### Crystals of 5 elements: mean nearest-neighbour distance, net spin moment per atom and density

The table lists the mean nearest-neighbour distance, net spin moment per atom and density of 6 crystals of 5 elements, calculated with PBE+U in SIESTA.

```
crystal                mean nearest-neighbour distance (Å)  net moment per atom (μB)  density (g/cm³)
CuPb2H4Cl2O4 (P4mm)                                   1.53                     0.077              5.2
CuPb2H4Br2O4 (P4mm)                                   1.55                     0.077              5.5
BaSrMnSnO6 (P3m1)                                     2.12                     0.300              5.4
BaSrVSnO6 (P3m1)                                      2.15                     0.100              5.3
Ca2ZnCoSi4O12 (C2)                                    1.75                     0.150              3.7
CsRbMnHgF6 (P4_2/mmc)                                 2.36                     0.500              5.4
```

In most pairs of crystals, the one with the larger net spin moment per atom also has the larger mean nearest-neighbour distance. BaSrMnSnO6 breaks the pattern relative to BaSrVSnO6. Its net spin moment per atom is larger (0.300 μB against 0.100 μB), and still its mean nearest-neighbour distance is smaller (2.12 Å against 2.15 Å). Of all entries, CsRbMnHgF6 reaches the largest mean nearest-neighbour distance (2.36 Å), while CuPb2H4Cl2O4 stays at the smallest (1.53 Å).